### Density and mean nearest-neighbour distance for a set of crystals of space group C2/m that contain nitrogen

For 9 crystals of space group C2/m that contain nitrogen, I calculated the density and mean nearest-neighbour distance with PBE in Quantum ESPRESSO. The results are in the table below.

| crystal | density (g/cm³) | mean nearest-neighbour distance (Å) |
|---|---|---|
| Al5InN6 | 4.973 | 2.02 |
| YSc2In2N5 | 6.236 | 2.28 |
| TaNb2N3 | 10.464 | 2.18 |
| Sc3GaIn2N6 | 6.097 | 2.22 |
| B3AsN2 | 3.665 | 1.58 |
| YAl5N6 | 4.411 | 2.01 |
| ScGaN2 | 5.536 | 2.15 |
| ZrSi3Ge2N8 | 5.120 | 1.87 |
| Nb2CN | 7.921 | 2.19 |

At 2.28 Å, the mean nearest-neighbour distance of YSc2In2N5 is the largest in the table. That of B3AsN2, at 1.58 Å, is the smallest. The mean nearest-neighbour distance and the density tend to rise together: crystals with a larger mean nearest-neighbour distance mostly show a higher density. For YSc2In2N5 and TaNb2N3 the tendency is reversed. The mean nearest-neighbour distance is 2.28 Å for YSc2In2N5 and 2.18 Å for TaNb2N3, while the density is 6.236 g/cm³ and 10.464 g/cm³, so that the density of YSc2In2N5 is lower despite its larger mean nearest-neighbour distance.